In the following table, 12 films that contain nickel are compared by their maximum atomic spin moment and density of states near the Fermi level. These values come from calculations with PBE in SIESTA 5.4.2.

```
crystal	crystal structure	film	max. spin moment of an atom (μB)	DOS within 0.2 eV of the Fermi level (states/eV per atom)
MnNi2Si(110)	Heusler	6.0 Å	4.024	0.5
MnNiP(010)	Pnma	5.2 Å	3.431	0.7
Fe3CoNiPt(010)	Amm2	5.6 Å	3.135	1.1
FeNi(110)	P4/mmm	8.9 Å	2.976	0.9
FeNiB2(010)	Amm2	4.4 Å	2.262	0.7
CoNiPd(11-20)	P3m1	5.3 Å	2.019	1.2
Co2Ni2Cu(001)	–	12 Å, Co at the surface	1.909	1.2
Ni2Rh3(100)	C2/m	3.8 Å	0.881	1.9
Ni2PdPt(110)	Pmmm	8.7 Å	0.867	1.6
Ni3Pt(111)	–	8 Å, Pt at the surface	0.796	1.7
Ni3Pd(100)	Pmmn	4.2 Å	0.766	1.9
Ni2Cu5(11-20)	R-3m	5.1 Å	0.553	0.8
```

If the table is split, the 3 crystals that contain palladium give a mean density of states near the Fermi level of 1.6 states/eV per atom, and the remaining crystals give 1.1 states/eV per atom. When the crystals are compared, those with a higher density of states near the Fermi level usually show a smaller maximum atomic spin moment, though there may be exceptions. Ni2Rh3(100) departs from this tendency: its density of states near the Fermi level is higher than that of Ni2Cu5(11-20) (1.9 states/eV per atom against 0.8 states/eV per atom), yet its maximum atomic spin moment is larger (0.881 μB against 0.553 μB).